Young's modulus, bulk modulus, maximum zone-centre phonon frequency without LO shift and Debye temperature for a set of crystals of four elements

The table below lists 12 crystals of four elements with their Young's modulus, bulk modulus, maximum zone-centre phonon frequency without LO shift and Debye temperature, all calculated with SevenNet-0 in SevenNet 0.13.0.

<table>
<tr><th>crystal</th><th>structure</th><th>Young's modulus (GPa)</th><th>bulk modulus (GPa)</th><th>max. phonon at Γ, no LO shift (cm⁻¹)</th><th>elastic Debye temperature (K)</th></tr>
<tr><td>MnFeNi9Pt</td><td>P4mm</td><td>162.71</td><td>199.34</td><td>271.55</td><td>361.8</td></tr>
<tr><td>Co2Cu4PtRu</td><td>P4mm</td><td>110.07</td><td>168.20</td><td>251.33</td><td>273.5</td></tr>
<tr><td>ZrHf2NbO8</td><td>P-42m</td><td>107.58</td><td>167.86</td><td>633.01</td><td>325.7</td></tr>
<tr><td>YSc2In2N5</td><td>Cm</td><td>208.24</td><td>161.22</td><td>548.77</td><td>512.7</td></tr>
<tr><td>HfCd2SnO6</td><td>R3</td><td>176.18</td><td>153.21</td><td>689.81</td><td>413.6</td></tr>
<tr><td>CaLaAlO4</td><td>I4mm</td><td>194.67</td><td>146.06</td><td>689.40</td><td>549.6</td></tr>
<tr><td>BaCaHf2O6</td><td>Pmm2</td><td>192.41</td><td>145.82</td><td>749.69</td><td>438.7</td></tr>
<tr><td>Mg4SiSnO8</td><td>C2/m</td><td>178.50</td><td>142.56</td><td>669.43</td><td>619.7</td></tr>
<tr><td>GaInCu2O4</td><td>P-3m1</td><td>87.44</td><td>138.01</td><td>718.62</td><td>326.6</td></tr>
<tr><td>Fe3Co4Pd4Pt</td><td>Pmm2</td><td>132.10</td><td>137.06</td><td>209.92</td><td>303.2</td></tr>
<tr><td>BaLaAlO4</td><td>I4mm</td><td>149.99</td><td>120.95</td><td>548.48</td><td>420.5</td></tr>
<tr><td>Al4SbAsP2</td><td>P-42m</td><td>82.23</td><td>74.81</td><td>374.40</td><td>360.8</td></tr>
</table>

The Debye temperature is highest for Mg4SiSnO8 (619.7 K) and lowest for Co2Cu4PtRu (273.5 K). Broadly speaking, the crystals whose Debye temperature is higher are also the ones whose Young's modulus is higher. The trend does not hold for Al4SbAsP2 and Co2Cu4PtRu. The Debye temperature is 360.8 K for Al4SbAsP2 and 273.5 K for Co2Cu4PtRu, while the Young's modulus is 82.23 GPa for Al4SbAsP2, which is lower than the 110.07 GPa of Co2Cu4PtRu. A further exception shows up for Mg4SiSnO8 and YSc2In2N5. With 619.7 K against 512.7 K, Mg4SiSnO8 has the higher Debye temperature of the two, while its Young's modulus (178.50 GPa) is lower than that of YSc2In2N5 (208.24 GPa). A good pair to compare is MnFeNi9Pt and Al4SbAsP2. Their Debye temperatures are close, at 361.8 K and 360.8 K, while their Young's moduli are well apart, at 162.71 GPa and 82.23 GPa.